**Results for crystals of three elements: maximum atomic spin moment and volume per atom**

The table below lists the maximum atomic spin moment and volume per atom of 6 crystals of three elements, which we calculate with PBE in VASP 6.6.1. The mean atomic mass is given by the formula and is not a calculated result.

```
crystal   structure  mean atomic mass (u)  max. spin moment of an atom (μB)  volume per atom (Å³)
HfCrN2         Imm2                  64.6                              2.00                  10.6
Zn2InCo9       I4mm                  64.7                              1.69                  12.1
Mn11W6C5       C2/m                  80.3                              1.59                  10.8
Mn4GeP8      I4_1/a                  41.6                              1.15                  15.8
Hf2FeNi3   P6_3/mmc                  98.2                              0.29                  13.7
Zr3Ni3C       Fd-3m                  66.0                              0.00                  14.7
```

The maximum atomic spin moment is largest for HfCrN2, at 2.00 μB, and smallest for Zr3Ni3C, at 0.00 μB. In most cases, a crystal with a larger volume per atom has a smaller maximum atomic spin moment. Compared with Mn11W6C5, Zn2InCo9 has a larger volume per atom, 12.1 Å³ against 10.8 Å³, but a maximum atomic spin moment that is larger, 1.69 μB against 1.59 μB.

The densities here come from PBE, which usually gives slightly large volumes and therefore slightly low densities.